The table lists the band gaps of 11 crystals of space group Cm, calculated with TPSS in Quantum ESPRESSO 7.5. Before these calculations, all structures had been relaxed with r2SCAN. No calculation enters the mean atomic mass, which the formula alone fixes.

```
crystal     band gap (eV)  mean atomic mass (u)
ZnSiO3               1.11                    28
MgZnO2               2.12                    30
LaYSc2O6             3.41                    41
BaSrTi2O6            2.28                    42
Ti4Al3Mo             0.00                    46
Zr3Hf3N4O6           2.96                    60
Ta2O5                3.28                    63
TaNbW2S5O3           0.00                    71
W3Mo5N8              0.00                    71
Ta2Nb4C3             0.00                    86
Sr4IBr7              4.43                    86
```

Across the table, the band gap says little about the mean atomic mass.